**Crystals of space group P2_1/m: density, formation energy and mean nearest-neighbour distance**

The density, formation energy and mean nearest-neighbour distance given here for 10 crystals of space group P2_1/m are computed values. They come from PBEsol calculations carried out with VASP 6.6.1.

| crystal | density (g/cm³) | formation energy (eV/atom) | mean nearest-neighbour distance (Å) |
|---|---|---|---|
| Pb3TeSe2 | 8.37 | −0.479 | 3.083 |
| Nb2Se3 | 7.20 | −0.919 | 2.564 |
| ZrHf2C3 | 10.82 | −0.998 | 2.307 |
| Ta3VC4 | 12.71 | −0.607 | 2.160 |
| TaNb3N4 | 10.14 | −1.201 | 2.134 |
| Ti3P2N2 | 3.72 | −1.031 | 2.032 |
| PbTeO3 | 7.46 | −1.162 | 2.024 |
| CaTeO3 | 4.69 | −1.994 | 2.024 |
| PbTiO3 | 6.63 | −2.390 | 1.917 |
| MoTeO6 | 4.85 | −1.392 | 1.853 |

Of all crystals listed, Pb3TeSe2 has the largest mean nearest-neighbour distance (3.083 Å). MoTeO6 has the smallest mean nearest-neighbour distance (1.853 Å). There is a tendency for mean nearest-neighbour distance and formation energy to move in the same direction. Crystals with a larger mean nearest-neighbour distance mostly show a higher formation energy.

Compare Nb2Se3 with Ta3VC4. The mean nearest-neighbour distance is 2.564 Å for Nb2Se3 and 2.160 Å for Ta3VC4. The formation energy, however, is −0.919 eV/atom for Nb2Se3 and −0.607 eV/atom for Ta3VC4, so that of Nb2Se3 is lower. Ti3P2N2 and CaTeO3 have nearly the same mean nearest-neighbour distance, at 2.032 Å and 2.024 Å. Their formation energies differ clearly, at −1.031 eV/atom and −1.994 eV/atom.